### Crystals of space group R-3c: density, lattice parameter c and mean nearest-neighbour distance

Each row of the table is one of 12 crystals of space group R-3c, and the columns give the density, lattice parameter c and mean nearest-neighbour distance. These numbers were not measured but calculated, with PBEsol+D3(BJ) in SIESTA 5.4.2.

| crystal | density (g/cm³) | c (Å) | mean nearest-neighbour distance (Å) |
|---|---|---|---|
| Ga2O3 | 6.40 | 13.38 | 1.93 |
| LaAlO3 | 6.70 | 12.98 | 2.01 |
| CdCO3 | 5.07 | 15.97 | 1.50 |
| In2O3 | 7.19 | 14.44 | 2.14 |
| GaF3 | 4.73 | 13.22 | 1.91 |
| ZnCO3 | 4.50 | 14.77 | 1.46 |
| MgSiO3 | 3.27 | 14.18 | 1.69 |
| LiNO3 | 2.48 | 14.68 | 1.44 |
| Al2O3 | 3.98 | 12.94 | 1.86 |
| In2S3 | 4.95 | 17.46 | 2.55 |
| MgCO3 | 3.05 | 14.71 | 1.46 |
| MgGeO3 | 4.52 | 13.95 | 1.80 |

- Comparing any two crystals in the table, the one with the larger mean nearest-neighbour distance will usually have the higher density too. This is a general pattern rather than a rule without exceptions.
- We can see an exception when we compare Al2O3 with CdCO3. Al2O3 has the larger mean nearest-neighbour distance (1.86 Å against 1.50 Å), and yet its density of 3.98 g/cm³ is lower than the 5.07 g/cm³ of CdCO3.
- Looking only at the mean nearest-neighbour distance, we could hardly tell ZnCO3 (1.46 Å) from LiNO3 (1.44 Å). Their density, however, is clearly different, with 4.50 g/cm³ for ZnCO3 and 2.48 g/cm³ for LiNO3.